Below are 11 films with (110) faces that contain aluminium. Their work function and mean nearest-neighbour distance were calculated using PBEsol as implemented in VASP.

```json
[
  {"crystal": "MgSc2Al(110)", "crystal structure": "–", "film": "7 Å, Mg at the surface", "work function (eV)": 4.0, "mean nearest-neighbour distance (Å)": 2.93},
  {"crystal": "AlIn2Pd3(110)", "crystal structure": "–", "film": "14 Å, Al at the surface", "work function (eV)": 4.8, "mean nearest-neighbour distance (Å)": 2.70},
  {"crystal": "Al4Cu(110)", "crystal structure": "I4/mmm", "film": "6.0 Å", "work function (eV)": 4.5, "mean nearest-neighbour distance (Å)": 2.66},
  {"crystal": "CaAlPd2(110)", "crystal structure": "–", "film": "9 Å, Ca at the surface", "work function (eV)": 2.8, "mean nearest-neighbour distance (Å)": 2.60},
  {"crystal": "Ti2AlCu(110)", "crystal structure": "Pmmm", "film": "4.6 Å", "work function (eV)": 4.6, "mean nearest-neighbour distance (Å)": 2.56},
  {"crystal": "AlCu(110)", "crystal structure": "P4/mmm", "film": "10.0 Å", "work function (eV)": 4.6, "mean nearest-neighbour distance (Å)": 2.56},
  {"crystal": "Al2CoAg(110)", "crystal structure": "P4/mmm", "film": "4.0 Å", "work function (eV)": 4.6, "mean nearest-neighbour distance (Å)": 2.51},
  {"crystal": "Al4CuPt(110)", "crystal structure": "Cmme", "film": "6.6 Å", "work function (eV)": 4.5, "mean nearest-neighbour distance (Å)": 2.47},
  {"crystal": "AlFeCo2(110)", "crystal structure": "Heusler", "film": "6.0 Å", "work function (eV)": 4.9, "mean nearest-neighbour distance (Å)": 2.39},
  {"crystal": "Cr2Al(110)", "crystal structure": "–", "film": "8 Å, Al at the surface", "work function (eV)": 5.0, "mean nearest-neighbour distance (Å)": 2.33},
  {"crystal": "Hf3AlN(110)", "crystal structure": "Cmcm", "film": "12.6 Å", "work function (eV)": 3.5, "mean nearest-neighbour distance (Å)": 2.30}
]
```

The mean nearest-neighbour distance ranges from 2.30 Å for Hf3AlN(110) to 2.93 Å for MgSc2Al(110). We see no obvious link between work function and mean nearest-neighbour distance in this set.